## Calculated elastic constant C13, density and mean nearest-neighbour distance of crystals that contain silver

The following table gathers calculated elastic constant C13, density and mean nearest-neighbour distance for 6 crystals that contain silver. The calculations were performed in the unnamed plane-wave code at the HISS level. The column giving the mean atomic mass is derived from the formula, not from the calculations.

```json
[
  {"crystal": "Zn2AlAgTe4 (I-42m)", "C13 (GPa)": 40.9, "density (g/cm³)": 5.5, "mean nearest-neighbour distance (Å)": 2.65, "mean atomic mass (u)": 97.0},
  {"crystal": "InAgSe2 (R-3m)", "C13 (GPa)": 43.9, "density (g/cm³)": 7.0, "mean nearest-neighbour distance (Å)": 2.79, "mean atomic mass (u)": 95.2},
  {"crystal": "Mg2GaAgTe4 (I-42m)", "C13 (GPa)": 35.6, "density (g/cm³)": 4.8, "mean nearest-neighbour distance (Å)": 2.69, "mean atomic mass (u)": 92.1},
  {"crystal": "MgAg2SiSe4 (I-42m)", "C13 (GPa)": 45.2, "density (g/cm³)": 4.8, "mean nearest-neighbour distance (Å)": 2.41, "mean atomic mass (u)": 73.0},
  {"crystal": "TiAlAg2 (P4/mmm)", "C13 (GPa)": 94.0, "density (g/cm³)": 7.1, "mean nearest-neighbour distance (Å)": 2.80, "mean atomic mass (u)": 72.6},
  {"crystal": "Mg2AlAgSe4 (I-42m)", "C13 (GPa)": 47.0, "density (g/cm³)": 4.1, "mean nearest-neighbour distance (Å)": 2.47, "mean atomic mass (u)": 62.4}
]
```

The mean atomic mass and the elastic constant C13 broadly move in opposite directions: where the one is higher, the other is usually lower. The tendency does not hold for Zn2AlAgTe4 and Mg2GaAgTe4. Although the mean atomic mass of Zn2AlAgTe4 is higher (97.0 u as against 92.1 u), its elastic constant C13 of 40.9 GPa is higher than the 35.6 GPa of Mg2GaAgTe4. The elastic constant C13 ranges from 35.6 GPa for Mg2GaAgTe4 to 94.0 GPa for TiAlAg2.